For 8 crystals of space group F-43m that contain platinum, the mean nearest-neighbour distance, Poisson's ratio and Young's modulus were calculated with PBEsol using Quantum ESPRESSO, and the results are collected in the table below.

\begin{tabular}{lrrr}
\hline
crystal & mean nearest-neighbour distance (Å) & Poisson's ratio & Young's modulus (GPa) \\
\hline
Be5Pt & 2.22 & 0.13 & 384.09 \\
CsRbPtI6 & 2.96 & 0.29 & 15.62 \\
Li2AlPt & 2.59 & 0.30 & 106.85 \\
Li2GaPt & 2.59 & 0.33 & 96.51 \\
Li2PtSb & 2.72 & 0.34 & 87.44 \\
Li2InPt & 2.72 & 0.36 & 67.21 \\
LiZnPtSn & 2.73 & 0.38 & 80.52 \\
LiAgPtSn & 2.76 & 0.42 & 55.68 \\
\hline
\end{tabular}

Of the crystals listed, CsRbPtI6 has the largest mean nearest-neighbour distance (2.96 Å) and Be5Pt the smallest (2.22 Å). Crystals with a higher Young's modulus generally have a smaller mean nearest-neighbour distance, although the trend is not without exceptions. Compare LiZnPtSn with Li2InPt: the former has the higher Young's modulus, at 80.52 GPa against 67.21 GPa, but its mean nearest-neighbour distance of 2.73 Å is larger than the 2.72 Å of Li2InPt.